**The density of states near the Fermi level, maximum atomic spin moment and degree of spin polarisation near the Fermi level of crystals of four elements**

Here the calculated density of states near the Fermi level, maximum atomic spin moment and degree of spin polarisation near the Fermi level are shown for 8 crystals of four elements. The values come from LAK calculations carried out in VASP. The crystal structures were relaxed beforehand, with LDA. Do not count the mean atomic mass among the results. You can work it out from the formula.

```
crystal,structure,mean atomic mass (u),DOS within 0.2 eV of the Fermi level (states/eV per atom),max. spin moment of an atom (μB),degree of spin polarisation (%)
AlFeBi2O6,I4/m,59.7,0.46,0.85,100.0
Sr2HfFeO6,Fm-3m,50.6,0.36,1.75,100.0
RbInCuN2,P-4m2,58.4,0.14,0.43,98.1
AlRuBi2O6,I4/m,64.2,0.41,0.78,96.5
TiCrCN,P4/mmm,31.5,0.21,2.44,43.4
Ba2TaFeO6,P4/mmm,60.7,0.09,4.10,42.8
Mn6ZnAgN2,P4/mmm,53.1,0.36,3.50,10.2
Mn6ZnGeC2,P4/mmm,49.2,0.58,3.12,4.4
```

The maximum atomic spin moment and the degree of spin polarisation near the Fermi level tend to move in opposite directions in this table. A crystal with a larger maximum atomic spin moment will most often have a lower degree of spin polarisation near the Fermi level. A few may break the pattern. The trend does not hold for every pair. Compare Sr2HfFeO6 with AlRuBi2O6. The maximum atomic spin moment of Sr2HfFeO6 is 1.75 μB, that of AlRuBi2O6 is 0.78 μB. But the degree of spin polarisation near the Fermi level of Sr2HfFeO6 is higher, at 100.0 % against 96.5 %. Start with the extremes. Ba2TaFeO6 has the largest maximum atomic spin moment in the table, at 4.10 μB. RbInCuN2 has the smallest, at 0.43 μB.